**Results for crystals of space group P6_3/mmc that contain iridium: mean nearest-neighbour distance and electron–phonon coupling constant**

Using the unnamed code, PBEsol calculations were carried out for 8 crystals of space group P6_3/mmc that contain iridium. The table holds their calculated mean nearest-neighbour distance and electron–phonon coupling constant.

```
crystal,mean nearest-neighbour distance (Å),electron–phonon coupling λ
Cu3Ir,2.57,0.262
IrRu3,2.64,0.401
VIr3,2.66,0.238
Nb2Al3Ir,2.60,0.369
NbIr3,2.72,0.215
Ta2Al3Ir,2.62,0.477
Ir3Mo,2.70,0.365
ZrIr3,2.74,0.490
```

The mean nearest-neighbour distance and the electron–phonon coupling constant showed no evident connection across these crystals. ZrIr3 had the largest mean nearest-neighbour distance, at 2.74 Å, and Cu3Ir the smallest, at 2.57 Å.